Computed density of states near the Fermi level, density and volume per atom for crystals of space group P-6m2

Using VASP with LDA, the density of states near the Fermi level, density and volume per atom were computed for 10 crystals of space group P-6m2. The table below summarises the results.

| crystal | DOS within 0.2 eV of the Fermi level (states/eV per atom) | density (g/cm³) | volume per atom (Å³) |
|---|---|---|---|
| Sc2CO | 0.1 | 3.66 | 13.39 |
| TaNb2N3 | 0.1 | 10.77 | 10.50 |
| CdHgPF | 0.1 | 7.41 | 20.33 |
| Ta4AlGeC2 | 0.3 | 12.70 | 13.85 |
| HfReSe2S2 | 0.4 | 8.09 | 20.06 |
| TaMo2N3 | 0.5 | 11.43 | 10.04 |
| KMg7 | 0.5 | 1.74 | 24.91 |
| Zr3Ga3In2 | 0.6 | 7.51 | 19.70 |
| Ir3Ru7 | 0.8 | 15.96 | 13.36 |
| Co2IBr3 | 1.6 | 5.79 | 23.16 |

The largest volume per atom in the table was that of KMg7 (24.91 Å³), and the smallest was that of TaMo2N3 (10.04 Å³). On the whole, where the density was higher, the volume per atom was smaller. Compared with Sc2CO, HfReSe2S2 had a higher density, 8.09 g/cm³ against 3.66 g/cm³, and yet a larger volume per atom, 20.06 Å³ against 13.39 Å³, contrary to the tendency. HfReSe2S2 was the denser of the two even though its volume per atom was larger than that of Sc2CO. The reason was that its atoms were heavier on average, 97.8 u against 29.5 u.